## Results for crystals that contain arsenic: band gap, volume per atom and density

The values in this table come from revPBE calculations in GPAW and cover the band gap, volume per atom and density of 11 crystals that contain arsenic. Unlike the other columns, the mean atomic mass requires no calculation beyond the formula.

```
crystal,band gap (eV),volume per atom (Å³),mean atomic mass (u),density (g/cm³)
NbAs (rock salt),0.000,18.52,83.91,7.52
BeCuAs (P6_3/mmc),0.000,14.79,49.16,5.52
ZrAs (zinc blende),0.000,28.14,83.07,4.90
InBAsP (R3m),0.000,20.27,57.88,4.74
AlInSbAs (R3m),0.000,30.27,84.62,4.64
Ga3AlAs4 (P3m1),0.358,24.34,66.98,4.57
Al2InAs3 (P3m1),0.634,25.89,65.59,4.21
Al5Ga3As7P (Cm),1.175,23.79,56.22,3.92
Al6Ga2As7P (Cm),1.389,23.73,53.55,3.75
Al3As2P (Imm2),1.559,23.01,43.63,3.15
NaBeAs (P6_3/mmc),1.315,19.79,35.64,2.99
```

The table shows a tendency for the density to decrease as the band gap increases. Counter to this tendency, the density of Al6Ga2As7P (3.75 g/cm³) is higher than that of NaBeAs (2.99 g/cm³), even though the band gap of Al6Ga2As7P is larger (1.389 eV vs 1.315 eV). Averaged over the 4 crystals that contain phosphorus, the band gap is 1.031 eV, compared with 0.330 eV for the rest.